The following table holds calculated values. It gives the formation energy and volume per atom for 16 crystals of space group R3m that contain phosphorus. The calculations used PBE+D3 in CP2K. The column for mean atomic mass needs no calculation. It is taken from the chemical formula.

| crystal | formation energy (eV/atom) | mean atomic mass (u) | volume per atom (Å³) |
|---|---|---|---|
| In5Sb4P | −0.10 | 109.2 | 33.8 |
| In2SbP | −0.16 | 95.6 | 30.9 |
| Ga5Sb4P | −0.17 | 86.7 | 27.7 |
| Ga6InSb5P2 | −0.18 | 86.0 | 27.9 |
| Al5Sb4P | −0.20 | 65.3 | 27.8 |
| GaBP2 | −0.20 | 35.6 | 15.9 |
| Al4Sb3P | −0.24 | 63.0 | 27.4 |
| In4As3P | −0.25 | 89.4 | 28.4 |
| Al5B2As5P2 | −0.25 | 42.4 | 19.8 |
| AlGaSbP | −0.27 | 62.4 | 25.1 |
| Al2Ga3Sb3P2 | −0.28 | 69.0 | 25.7 |
| Al5In2As5P2 | −0.44 | 57.2 | 24.0 |
| Al5Ga2As5P2 | −0.50 | 50.8 | 22.5 |
| Al4As3P | −0.54 | 45.5 | 22.5 |
| GaAlP2 | −0.59 | 39.7 | 20.6 |
| Al4PN3 | −1.06 | 22.6 | 12.4 |

The highest formation energy belongs to In5Sb4P. The lowest formation energy belongs to Al4PN3. In most cases, the crystal with the higher mean atomic mass also has the higher formation energy. Al2Ga3Sb3P2 and GaBP2 go against this tendency. The mean atomic mass of Al2Ga3Sb3P2 is higher, at 69.0 u against 35.6 u. Yet its formation energy is lower, at −0.28 eV/atom against −0.20 eV/atom. 8 crystals in the table contain antimony. Their mean formation energy is −0.20 eV/atom. The mean for the other crystals is −0.48 eV/atom. Going down the group in Al5Sb4P −0.20 eV/atom, Ga5Sb4P −0.17 eV/atom, In5Sb4P −0.10 eV/atom, the formation energy increases step by step.